Computed density of states near the Fermi level and work function for films with (001) faces

This table gives calculated density of states near the Fermi level and work function for 17 films with (001) faces. The calculations used revPBE and were run in SIESTA 5.4.2. The crystal structures were relaxed beforehand with PBEsol.

| crystal | crystal structure | film | DOS within 0.2 eV of the Fermi level (states/eV per atom) | work function (eV) |
|---|---|---|---|---|
| AlCo(001) | P2_13 | 6.8 Å | 1.36 | 4.272 |
| Co(001) | fcc | 8.7 Å | 1.12 | 4.233 |
| NbIrSi(001) | Pnma | 3.6 Å | 1.06 | 3.945 |
| TiB(001) | Pnma | 4.5 Å | 0.99 | 3.275 |
| TiSiGe(001) | C2/c | 6.5 Å | 0.94 | 3.628 |
| CoWP(001) | Pnma | 6.7 Å | 0.70 | 3.853 |
| Hf2NbN3(001) | Immm | 4.7 Å | 0.67 | 3.154 |
| NiSi(001) | Pnma | 5.5 Å | 0.58 | 4.047 |
| Ta2NbV2C5(001) | Immm | 15.3 Å | 0.53 | 3.632 |
| NiRuGe2(001) | P2_1 | 14.2 Å | 0.53 | 4.181 |
| CoNiSi2(001) | P2_1 | 13.3 Å | 0.48 | 4.543 |
| CoPdSi2(001) | P2_1 | 13.8 Å | 0.45 | 4.615 |
| VO2(001) | P4_2/mnm | 7.0 Å | 0.43 | 4.397 |
| HfCuGe(001) | I4/mmm | 13.3 Å | 0.42 | 2.993 |
| Zr2AlN3(001) | I4/mmm | 6.7 Å | 0.36 | 1.366 |
| Si(001) | I4_1/amd | 10.5 Å | 0.34 | 4.210 |
| YSb(001) | rock salt | 12.2 Å | 0.14 | 3.791 |

By work function, CoPdSi2(001) comes out on top with 4.615 eV and Zr2AlN3(001) at the bottom with 1.366 eV. The density of states near the Fermi level does not follow the work function in any clear way.

The work function of Co(001) (4.233 eV) is close to that of Si(001) (4.210 eV). Their density of states near the Fermi level, however, differs clearly, at 1.12 states/eV per atom against 0.34 states/eV per atom. Crystals that contain cobalt (5 of them) average 4.303 eV in work function, against 3.552 eV for the remainder.